# Formation energies of crystals of three elements

The values of formation energies in this table are calculated, not measured. They come from PBEsol runs in GPAW for 12 crystals of three elements. The column of mean atomic mass comes from the formula, not from the calculations.

| crystal | structure | formation energy (eV/atom) | mean atomic mass (u) |
|---|---|---|---|
| TiTa2W | C2/c | 0.004 | 148.40 |
| Fe3Pd4Pt | Pmmm | -0.062 | 98.54 |
| In2Ag9Au | P4/mmm | -0.064 | 116.45 |
| In3SbP2 | Pm | -0.140 | 88.03 |
| TlAgSe2 | R-3m | -0.148 | 117.55 |
| CuAu3Sn4 | P-3m1 | -0.194 | 141.16 |
| Ag5Pd4Sn3 | P3m1 | -0.238 | 110.10 |
| Al2InAs3 | Cmc2_1 | -0.352 | 65.59 |
| Al4AuPd | Cccm | -0.410 | 68.55 |
| TaAgS3 | Amm2 | -0.472 | 77.00 |
| ZrTa7C8 | I4/mmm | -0.711 | 90.87 |
| ScBi3O6 | P3m1 | -1.697 | 76.79 |

TiTa2W has the highest formation energy in the table, at 0.004 eV/atom. ScBi3O6 has the lowest, at -1.697 eV/atom. Crystals with a higher mean atomic mass mostly have a higher formation energy as well. The tendency has exceptions. CuAu3Sn4 and Fe3Pd4Pt do not fit the tendency. The mean atomic mass is 141.16 u for CuAu3Sn4 and 98.54 u for Fe3Pd4Pt. The formation energy is -0.194 eV/atom for CuAu3Sn4 and -0.062 eV/atom for Fe3Pd4Pt, so the formation energy of CuAu3Sn4 is lower.